The table below gives density and volume per atom for 19 crystals of space group P6/mmm, calculated with PBE using VASP 6.6.1. The column with the mean atomic mass was not calculated. It is simply worked out from the chemical formula.

| crystal | density (g/cm³) | mean atomic mass (u) | volume per atom (Å³) |
|---|---|---|---|
| Cs3N | 3.6 | 103.18 | 47.78 |
| Pb4H | 8.5 | 165.96 | 32.34 |
| BaCd3Sn2 | 6.6 | 118.66 | 29.86 |
| In2Te2O | 6.0 | 100.17 | 27.74 |
| Sr2Re | 7.8 | 120.48 | 25.59 |
| BiO | 8.0 | 112.49 | 23.24 |
| Sc2ZrAs3 | 5.2 | 67.65 | 21.49 |
| NaGa2 | 4.2 | 54.15 | 21.43 |
| SiAs5 | 5.3 | 67.12 | 21.04 |
| Cd3O2 | 5.8 | 73.85 | 21.02 |
| CdAu2 | 14.4 | 168.78 | 19.45 |
| AlRu3 | 7.5 | 82.55 | 18.35 |
| Zn2BF | 3.9 | 40.14 | 17.09 |
| SbAsN2 | 5.5 | 56.17 | 16.84 |
| HfB3 | 5.4 | 52.73 | 16.10 |
| TaC3 | 6.7 | 54.25 | 13.51 |
| CoSi | 5.6 | 43.51 | 12.96 |
| Si3B4 | 2.8 | 18.21 | 10.66 |
| AlO2 | 3.6 | 19.66 | 9.14 |

Across the table, a larger volume per atom tends to go with a higher mean atomic mass. In2Te2O and CdAu2 go against this tendency. In2Te2O has the larger volume per atom of the two (27.74 Å³ against 19.45 Å³), yet its mean atomic mass (100.17 u) is lower than that of CdAu2 (168.78 u). Of the crystals in the table, 3 contain boron. Their volume per atom averages 14.62 Å³, while the other crystals average 22.61 Å³. Of the crystals listed, Cs3N has the largest volume per atom (47.78 Å³) and AlO2 the smallest (9.14 Å³).